This brief covers 12 crystals of space group Pmma. The minimum optical phonon frequency and maximum zone-centre phonon frequency without LO shift in the table come from my PET-OMat-S calculations in UPET 0.3.1. The mean atomic mass needs no calculation. It is fixed by the formula.

```
crystal    mean atomic mass (u)  min. optical phonon at Γ (cm⁻¹)  max. phonon at Γ, no LO shift (cm⁻¹)
Ni3PdSiGe                 63.87                              -51                                 397.6
VWO5                      44.97                             -453                                 805.9
Fe3Co                     56.62                              112                                 306.9
VWN2                      65.70                              -42                                 632.2
ZrTiGe2                   71.09                               24                                 276.6
WSiO5                     41.70                              -90                                 813.0
Pt2SiGe                  122.72                               40                                 330.6
TaNbC2                    74.47                               27                                 650.5
HfNiSi2                   73.34                               90                                 405.0
LuInCo2                  101.91                               68                                 241.8
TaWO5                     63.54                             -187                                 855.8
TiNbCo4                   62.75                               25                                 357.9
```

The maximum zone-centre phonon frequency without LO shift is highest for TaWO5 and lowest for LuInCo2, at 855.8 cm⁻¹ and 241.8 cm⁻¹ respectively. The minimum optical phonon frequency and the maximum zone-centre phonon frequency without LO shift tend to move in opposite directions in this table. Compare HfNiSi2 with ZrTiGe2: HfNiSi2 has the higher minimum optical phonon frequency (90 cm⁻¹ versus 24 cm⁻¹), but a maximum zone-centre phonon frequency without LO shift (405.0 cm⁻¹) that is higher than that of ZrTiGe2 (276.6 cm⁻¹). I find another exception in TaNbC2 and Ni3PdSiGe: TaNbC2 has the higher minimum optical phonon frequency of the two (27 cm⁻¹ versus -51 cm⁻¹) and still shows a higher maximum zone-centre phonon frequency without LO shift (650.5 cm⁻¹ versus 397.6 cm⁻¹). Mean maximum zone-centre phonon frequency without LO shift: 824.9 cm⁻¹ for the 3 crystals that contain oxygen, 399.9 cm⁻¹ for all others. In the phonon table, a negative frequency marks an imaginary mode. Where one appears, the structure is not stable in this form.